For 14 crystals that contain hafnium we calculated band gaps with PBE, using GPAW, and collected the results in the table. All structures used here come from a prior relaxation with PBEsol. The mean atomic mass is fixed by the chemical formula rather than computed.

```
crystal     structure  band gap (eV)  mean atomic mass (u)
Zr2HfTiO8        C222            3.1                    45
Hf2TiSiO8       I-4m2            3.8                    47
ZrHf2SnO8       P-4m2            2.7                    58
ZrHfCd2O6          R3            2.6                    59
Hf3GeO8           R3m            4.5                    61
HfCrN2          P-6m2            0.0                    65
HfTi2Pb3O9     P4/mmm            1.6                    69
HfTiPb2O6        I4/m            2.2                    74
Hf2TiN3           R32            0.0                    74
HfRuN2         P4/mmm            0.0                    77
HfRuPb2O6        I4/m            0.0                    79
HfTiMoC        P6_3mc            0.0                    84
Hf3CoRu2B3       Amm2            0.0                    92
ZrHfSe4            Pc            0.3                    98
```

Averaged over the 8 crystals that contain oxygen, the band gap is 2.6 eV, against 0.0 eV for the rest. The band gap and the mean atomic mass tend to move in opposite directions: a larger band gap usually comes with a lower mean atomic mass. ZrHfSe4 and HfCrN2 go against this. The band gap is 0.3 eV for ZrHfSe4 and 0.0 eV for HfCrN2, while the mean atomic mass is 98 u for ZrHfSe4 and 65 u for HfCrN2, so ZrHfSe4 has the higher mean atomic mass despite its larger band gap.

Band gaps calculated with PBE are usually smaller than measured ones.